## Computed band gaps, crystals of space group I-4

I ran mBJ calculations in VASP 6.6.1 for 11 crystals of space group I-4 and collected their band gaps in the table below. The structures were relaxed beforehand with PBEsol, not with the method used here. Unlike the other columns, the mean atomic mass follows directly from the formula.

\begin{tabular}{lrr}
\hline
crystal & mean atomic mass (u) & band gap (eV) \\
\hline
AlAsO4 & 27.7 & 7.0 \\
GaInHgTe4 & 127.9 & 1.3 \\
Zr2HfGeO8 & 46.8 & 5.4 \\
SnPbS4 & 75.7 & 1.6 \\
ScNO4 & 20.5 & 4.4 \\
Si4GeC5 & 24.5 & 2.4 \\
YNbSi2O8 & 30.5 & 3.5 \\
AlPO4 & 20.3 & 9.1 \\
Ga5SbP4 & 59.4 & 2.0 \\
GeSnSe4 & 84.5 & 1.9 \\
AlNO4 & 17.5 & 8.5 \\
\hline
\end{tabular}

As a rule in this table, a higher mean atomic mass goes together with a smaller band gap. One pair that does not fit is Zr2HfGeO8 (mean atomic mass 46.8 u, band gap 5.4 eV) and Si4GeC5 (mean atomic mass 24.5 u, band gap 2.4 eV). The mean atomic mass of Zr2HfGeO8 is higher, and still its band gap is larger.

AlPO4 has the largest band gap in the table, 9.1 eV, and GaInHgTe4 has the smallest band gap, 1.3 eV. The 3 crystals that contain aluminium have a mean band gap of 8.2 eV, the others one of 2.8 eV.